The table lists the outward shift of the neighbours, maximum shift of a host atom and gap between filled and empty levels of 8 point defects in crystals that contain magnesium, calculated with PBEsol in VASP.

| crystal | crystal structure | defect | mean outward shift of neighbours (Å) | max. shift of a host atom (Å) | gap between filled and empty levels (eV) |
|---|---|---|---|---|---|
| Mg4ZnO5 | C2/m | Zn-on-Mg antisite (site 2 of 2), cell of 30 atoms | 0.0 | 0.03 | 3.196 |
| MgSiO3 | C2/m | O vacancy (next to 1 Mg and 2 Si), cell of 29 atoms | 0.0 | 0.10 | 2.385 |
| MgZnCd2O4 | Pm | O vacancy (next to 3 Cd and 1 Mg), cell of 31 atoms | -0.2 | 0.30 | 1.385 |
| Mg2Al3GaO8 | Cm | O vacancy (site 1 of 8), cell of 27 atoms | 0.0 | 0.19 | 1.278 |
| SrMg2Bi2 | P-3m1 | Mg-on-Sr antisite, cell of 30 atoms | -0.1 | 0.14 | 0.181 |
| Li2MgSi | P-43m | Mg vacancy (next to 8 Li, 2 Mg and 4 Si), cell of 31 atoms | -0.2 | 1.01 | 0.000 |
| Mg2TiSnO6 | R3 | Sn vacancy, cell of 39 atoms | 0.2 | 0.31 | 0.000 |
| MgMnO3 | R-3 | Mn vacancy, cell of 39 atoms | 0.2 | 0.23 | 0.000 |

Where the maximum shift of a host atom is larger, the gap between filled and empty levels is usually smaller. Compared with the Mg-on-Sr antisite in SrMg2Bi2, the O vacancy in MgZnCd2O4 has the larger maximum shift of a host atom (0.30 Å against 0.14 Å) and still the larger gap between filled and empty levels (1.385 eV against 0.181 eV). At 1.01 Å, the maximum shift of a host atom of the Mg vacancy in Li2MgSi is the largest in the table. That of the Zn-on-Mg antisite in Mg4ZnO5, at 0.03 Å, is the smallest.